The following table gives mean nearest-neighbour distance and formation energy for 8 crystals of two elements. The values were obtained from BEEF-vdW calculations performed with VASP.

\begin{tabular}{lrrr}
\hline
crystal & structure & mean nearest-neighbour distance (Å) & formation energy (eV/atom) \\
\hline
Al2O3 & I4/mmm & 1.7799 & -2.986 \\
Ti2N & CdI2 type & 2.1000 & -1.217 \\
WO2 & fluorite & 2.1510 & -1.344 \\
Ti2O & CdI2 type & 2.1593 & -1.807 \\
Hf2O & CdI2 type & 2.3231 & -1.723 \\
WP2 & C2/m & 2.3932 & -0.328 \\
Ni4W & I4/m & 2.5472 & -0.086 \\
In2Co & P4/mmm & 2.7055 & 0.077 \\
\hline
\end{tabular}

As a rule, though not without exception, the crystals with a larger mean nearest-neighbour distance also show a higher formation energy. The tendency does not hold for Ti2O and Ti2N. Although Ti2O has a larger mean nearest-neighbour distance (2.1593 Å, against 2.1000 Å for Ti2N), its formation energy of -1.807 eV/atom is lower than the -1.217 eV/atom of Ti2N.